# Nitrogen vacancies: defect formation energy and maximum gap near the Fermi level

This entry collects 9 nitrogen vacancies. For each one, the defect formation energy and maximum gap near the Fermi level were calculated with PBEsol, and the runs were done in Quantum ESPRESSO 7.5.

| crystal | crystal structure | defect | defect formation energy (eV) | max. gap near the Fermi level (eV) |
|---|---|---|---|---|
| Ga2InN3 | P3m1 | N vacancy (site 2 of 6), cell of 35 atoms | 3.5 | 0.733 |
| AlIn5N6 | P3m1 | N vacancy (site 5 of 6), cell of 35 atoms | 1.6 | 0.435 |
| MgTiAlInN4 | P3m1 | N vacancy (next to 1 Al, 1 In and 3 Mg), cell of 31 atoms | 1.7 | 0.850 |
| Si5GeN8 | I-4 | N vacancy (next to 1 Ge and 2 Si), cell of 27 atoms | 4.3 | 1.252 |
| AlGa5N6 | Cm | N vacancy (site 6 of 6), cell of 23 atoms | 3.7 | 1.893 |
| AlGa2N3 | P3m1 | N vacancy (site 4 of 6), cell of 47 atoms | 5.7 | 2.279 |
| YAl2N3 | Cmc2_1 | N vacancy (3-fold site), cell of 35 atoms | 4.6 | 1.565 |
| Sc5GaN6 | P-6m2 | N vacancy (site 4 of 4), cell of 35 atoms | 2.5 | 0.309 |
| Sc2Al3GaN6 | Cm | N vacancy (next to 1 Al, 1 Ga and 2 Sc), cell of 35 atoms | 3.7 | 1.350 |

There is a general tendency for a larger maximum gap near the Fermi level to go with a higher defect formation energy. Do not expect it to hold for every pair. The N vacancy in AlGa5N6 runs against this trend. Its maximum gap near the Fermi level is larger than that of the N vacancy in Si5GeN8 (1.893 eV against 1.252 eV), yet its defect formation energy is lower (3.7 eV against 4.3 eV). Averaged over the 3 crystals that contain indium, the maximum gap near the Fermi level is 0.673 eV, compared with 1.441 eV for the rest. All defects here carry no charge. Their energies refer to atoms exchanged with the pure elements.